For 7 crystals of space group Fm-3m that contain iodine, the density and lattice parameter a were calculated with PBEsol using VASP 6.6.1, and the results are collected in the table below. No calculation was needed for the mean atomic mass, which is obtained from the formula.

```json
[
  {"crystal": "ZnSnI6", "density (g/cm³)": 4.227, "mean atomic mass (u)": 118.2, "a (Å)": 11.411},
  {"crystal": "BAsI6", "density (g/cm³)": 4.541, "mean atomic mass (u)": 105.9, "a (Å)": 10.740},
  {"crystal": "ZrSnI6", "density (g/cm³)": 3.862, "mean atomic mass (u)": 121.4, "a (Å)": 11.865},
  {"crystal": "CaSiI6", "density (g/cm³)": 3.645, "mean atomic mass (u)": 103.7, "a (Å)": 11.477},
  {"crystal": "ZrPbI6", "density (g/cm³)": 4.103, "mean atomic mass (u)": 132.5, "a (Å)": 11.971},
  {"crystal": "Cs2SnI6", "density (g/cm³)": 4.932, "mean atomic mass (u)": 127.3, "a (Å)": 11.556},
  {"crystal": "PbTeI6", "density (g/cm³)": 4.153, "mean atomic mass (u)": 137.0, "a (Å)": 12.059}
]
```

- The largest lattice parameter a here is that of PbTeI6, 12.059 Å, and the smallest is found for BAsI6, 10.740 Å.
- The lattice parameter a and the mean atomic mass broadly move together. A crystal with a larger lattice parameter a will usually have a higher mean atomic mass, though not always.
- The trend does not hold everywhere. Compare ZrSnI6 and Cs2SnI6, with a lattice parameter a of 11.865 Å and 11.556 Å respectively. Although ZrSnI6 has the larger lattice parameter a, its mean atomic mass of 121.4 u is lower than the 127.3 u found for Cs2SnI6.